### Computed band gap, minimum optical phonon frequency and maximum zone-centre phonon frequency without LO shift of crystals of space group Cmcm

This page collects 6 crystals of space group Cmcm together with their band gap, minimum optical phonon frequency and maximum zone-centre phonon frequency without LO shift, which we calculated with PBE using GPAW 26.7.0.

```
crystal	band gap (eV)	min. optical phonon at Γ (cm⁻¹)	max. phonon at Γ, no LO shift (cm⁻¹)
K2CuSb	1.12	24.13	233
Cs2PdAs2	0.94	30.07	279
Ge3Sn	0.00	44.47	252
Si	0.52	57.54	518
CaSi	0.00	143.52	368
MoSiGe	0.00	150.52	359
```

Crystals with a larger band gap mostly have a lower minimum optical phonon frequency, although the trend is not strict. Si and Ge3Sn break the pattern: Si has the larger band gap of the two (0.52 eV versus 0.00 eV), and still its minimum optical phonon frequency (57.54 cm⁻¹) is higher than that of Ge3Sn (44.47 cm⁻¹). Averaged over the 3 crystals that contain silicon, the band gap is 0.17 eV, compared with 0.69 eV for the rest.